Values of density of states near the Fermi level and work function for 8 films with (010) faces are given below. They were calculated with CP2K at the PBE level. All structures had first been relaxed using PBEsol.

| crystal | crystal structure | film | DOS within 0.2 eV of the Fermi level (states/eV per atom) | work function (eV) |
|---|---|---|---|---|
| SrCaCdPt2(010) | Imm2 | 5.8 Å | 0.351 | 3.4 |
| TiIrO4(010) | Cmmm | 6.5 Å | 0.606 | 6.0 |
| Ni2SiGe(010) | P2_1/m | 8.4 Å | 0.449 | 4.7 |
| Al3Ni2Pt(010) | Cmmm | 6.2 Å | 0.436 | 4.8 |
| CoNi2IrSi4(010) | – | 12 Å, Ir at the surface | 0.442 | 4.7 |
| PdPtGe2(010) | P2_1/m | 3.6 Å | 0.372 | 4.8 |
| TaNb2N3(010) | Cm | 4.4 Å | 0.873 | 4.0 |
| NbW2MoSi8(010) | Cmmm | 4.0 Å | 1.033 | 4.5 |

NbW2MoSi8(010) and SrCaCdPt2(010) mark the two ends of the density of states near the Fermi level range. The value is 1.033 states/eV per atom for NbW2MoSi8(010) and 0.351 states/eV per atom for SrCaCdPt2(010). For these crystals, the work function and the density of states near the Fermi level appear unrelated. The 3 crystals that contain platinum have a mean density of states near the Fermi level of 0.386 states/eV per atom. The others have a mean of 0.681 states/eV per atom.